Table of distance to the site's neighbours and maximum gap near the Fermi level for point defects in crystals that contain oxygen

Calculations with AM05 in VASP gave the distance to the site's neighbours and maximum gap near the Fermi level listed here for 6 point defects in crystals that contain oxygen.

```json
[
  {"crystal": "ZrO2", "crystal structure": "P4_2/nmc", "defect": "Y-doped, cell of 24 atoms", "mean distance to neighbours (Å)": 2.262, "max. gap near the Fermi level (eV)": 4.1},
  {"crystal": "TiSiO4", "crystal structure": "Cmmm", "defect": "6.25% F", "mean distance to neighbours (Å)": 2.058, "max. gap near the Fermi level (eV)": 1.3},
  {"crystal": "CsAlO2", "crystal structure": "Fd-3m", "defect": "F-doped, cell of 32 atoms", "mean distance to neighbours (Å)": 1.911, "max. gap near the Fermi level (eV)": 4.0},
  {"crystal": "AlBiO3", "crystal structure": "R3c", "defect": "In-doped, cell of 40 atoms", "mean distance to neighbours (Å)": 2.113, "max. gap near the Fermi level (eV)": 2.8},
  {"crystal": "SiSn6O8", "crystal structure": "F-43m", "defect": "16.7% Ge", "mean distance to neighbours (Å)": 1.881, "max. gap near the Fermi level (eV)": 1.6},
  {"crystal": "ZnO", "crystal structure": "rock salt", "defect": "12.5% Y", "mean distance to neighbours (Å)": 2.246, "max. gap near the Fermi level (eV)": 0.7}
]
```

At 4.1 eV, the maximum gap near the Fermi level of Y-doped ZrO2 is the largest in the table. The smallest is that of ZnO with 12.5% Y, at 0.7 eV. No clear connection between the distance to the site's neighbours and the maximum gap near the Fermi level appears in these data.